Each row of the table is one of 7 crystals of space group P2/m that contain sulfur, with its minimum direct gap, lattice parameter b and lattice parameter a as obtained from optB88-vdW calculations in CP2K.

| crystal | minimum direct gap (eV) | b (Å) | a (Å) |
|---|---|---|---|
| ZrHfTi2S8 | 0.297 | 3.5476 | 6.1420 |
| Ge4Te2SeS | 0.423 | 4.1437 | 7.1612 |
| Pb4Te2SeS | 0.651 | 4.5246 | 7.8376 |
| SnSeS | 0.749 | 3.8405 | 6.0027 |
| ZnHgPb6S8 | 0.944 | 4.3211 | 7.3554 |
| HfPtS4 | 0.960 | 3.6225 | 5.7789 |
| ZrHfS4 | 1.013 | 3.6550 | 5.8310 |

Across most of the table, the crystals with a larger lattice parameter b are also the ones with a larger lattice parameter a. One exception is ZrHfS4 compared with ZrHfTi2S8: its lattice parameter b is larger, 3.6550 Å against 3.5476 Å, but its lattice parameter a of 5.8310 Å is smaller than the 6.1420 Å of ZrHfTi2S8. Taken together, the 3 crystals in the table that contain hafnium have a mean lattice parameter b of 3.6084 Å. For the other crystals, the mean is 4.2075 Å. The two ends of the lattice parameter b column are Pb4Te2SeS, whose value of 4.5246 Å is the largest, and ZrHfTi2S8, whose value of 3.5476 Å is the smallest.